Data brief: elastic constant C13, Poisson's ratio and longitudinal speed of sound of crystals of two elements

For 10 crystals of two elements, the elastic constant C13, Poisson's ratio and longitudinal speed of sound were calculated with CHGNet 0.3.0 using the chgnet package. The results are tabulated below. The mean atomic masses were derived from the formulas alone.

| crystal | structure | C13 (GPa) | Poisson's ratio | longitudinal speed of sound (km/s) | mean atomic mass (u) |
|---|---|---|---|---|---|
| Al2O3 | R-3c | 117.30 | 0.276 | 9.8 | 20 |
| MoO3 | P4/nmm | 59.69 | 0.283 | 6.3 | 36 |
| CaNi5 | P6/mmm | 103.21 | 0.316 | 5.6 | 56 |
| Na3As | P6_3/mmc | 7.07 | 0.359 | 3.3 | 36 |
| Ga2O3 | R-3c | 124.29 | 0.368 | 6.5 | 37 |
| GaN | wurtzite | 176.98 | 0.373 | 7.3 | 42 |
| Y2C | R-3m | 22.30 | 0.380 | 3.5 | 63 |
| NbP | I4_1md | 137.39 | 0.393 | 5.7 | 62 |
| NbN | I4_1md | 374.63 | 0.416 | 8.3 | 53 |
| CdO | wurtzite | 77.49 | 0.420 | 4.3 | 64 |

Of all entries, CdO gave the highest Poisson's ratio (0.420) and Al2O3 the lowest (0.276). Where the mean atomic mass was higher, the Poisson's ratio was usually higher too. CaNi5 and Ga2O3 went against this tendency. CaNi5 had the higher mean atomic mass (56 u against 37 u), yet its Poisson's ratio (0.316) was lower than that of Ga2O3 (0.368).